# Calculated change in volume per atom and distance to the site's neighbours for tantalum-doped crystals

For 12 tantalum-doped crystals, the change in volume per atom and distance to the site's neighbours were calculated with PBEsol, using GPAW 26.7.0. The results are collected in the table that follows.

```
crystal   crystal structure                      defect  change in volume (%)  mean distance to neighbours (Å)
Zr5Ge3             P6_3/mcm  Ta-doped, cell of 32 atoms                -0.835                           3.1922
Zr3Hf              P6_3/mmc  Ta-doped, cell of 24 atoms                -0.840                           3.1105
ZrV2            cubic Laves  Ta-doped, cell of 24 atoms                -0.976                           2.9912
NbMo2             CdI2 type  Ta-doped, cell of 27 atoms                 0.058                           2.8867
Ti3VSi8                C222  Ta-doped, cell of 24 atoms                 0.490                           2.6823
TiNbCo6              P4/mmm  Ta-doped, cell of 32 atoms                 0.076                           2.5344
SiGe2Sn                P3m1  Ta-doped, cell of 36 atoms                -0.690                           2.4912
MoB2                 P6/mmm  Ta-doped, cell of 24 atoms                 0.693                           2.4040
VCoNiSi3                R3m  Ta-doped, cell of 24 atoms                 1.741                           2.3798
TiNbC2                 R-3m  Ta-doped, cell of 28 atoms                 0.018                           2.1984
VC                rock salt  Ta-doped, cell of 32 atoms                 1.868                           2.1270
NbSiC2               P6_3mc  Ta-doped, cell of 32 atoms                 0.072                           2.0675
```

The largest distance to the site's neighbours in the table belongs to Ta-doped Zr5Ge3 (3.1922 Å), the smallest to Ta-doped NbSiC2 (2.0675 Å). A larger distance to the site's neighbours usually goes along with a smaller change in volume per atom, although the pattern is not strict. The trend fails for Ta-doped Ti3VSi8 against Ta-doped TiNbC2: Ta-doped Ti3VSi8 leads in distance to the site's neighbours (2.6823 Å against 2.1984 Å), but its change in volume per atom is larger (0.490 % against 0.018 %). A further departure from the trend concerns Ta-doped MoB2 and Ta-doped NbSiC2. Although the distance to the site's neighbours of Ta-doped MoB2 is larger, at 2.4040 Å compared with 2.0675 Å, its change in volume per atom is larger, with 0.693 % against 0.072 % for Ta-doped NbSiC2. For the 3 members of the table that contain zirconium, the mean distance to the site's neighbours comes to 3.0980 Å. The other crystals reach a mean of 2.4190 Å.